Calculated band gaps for crystals that contain lead

For 8 crystals that contain lead, the table gives the band gaps as calculated in the unnamed plane-wave code at the LDA level. Mean atomic masses need no calculation of the kind above. They are read off the chemical formula.

| crystal | structure | mean atomic mass (u) | band gap (eV) |
|---|---|---|---|
| PbTe | rock salt | 167.4 | 0.57 |
| PbSb | rock salt | 164.5 | 0.00 |
| PbS | C2/m | 119.6 | 1.51 |
| PbO | P4/nmm | 111.6 | 1.06 |
| CsPbCl3 | R-3m | 89.3 | 0.35 |
| PbF2 | Pnma | 81.7 | 4.06 |
| PbO2 | I4_1/amd | 79.7 | 0.00 |
| PbO2 | P4_2/mnm | 79.7 | 0.00 |

Knowing the mean atomic mass of a crystal in this table tells little about its band gap.